### Calculated density, band gap and formation energy for crystals of space group Imm2

All 8 crystals of space group Imm2 in the table were calculated in VASP with r2SCAN, and the density, band gap and formation energy given are the resulting values.

```
crystal       density (g/cm³)  band gap (eV)  formation energy (eV/atom)
TaNb3C4                   9.1            0.0                      -0.269
Hg3TeSeS                  7.7            0.0                      -0.190
Ga2In3AsN4                6.5            0.0                      -0.174
GaB2Sb3                   5.9            0.3                       0.236
Ge3C                      5.6            0.0                       0.417
In3SbAs2                  5.6            0.0                      -0.327
Zn2CdS3                   4.4            2.1                      -0.911
MgAl2In2CdS8              3.8            2.3                      -1.079
```

The density is highest for TaNb3C4 and lowest for MgAl2In2CdS8, at 9.1 g/cm³ and 3.8 g/cm³ respectively. On the whole, crystals with a higher density have a smaller band gap, though the trend is not strict. Comparing GaB2Sb3 and Ge3C shows an exception. The density is higher for GaB2Sb3 (5.9 g/cm³) than for Ge3C (5.6 g/cm³). The band gap, however, is larger for GaB2Sb3 (0.3 eV) than for Ge3C (0.0 eV).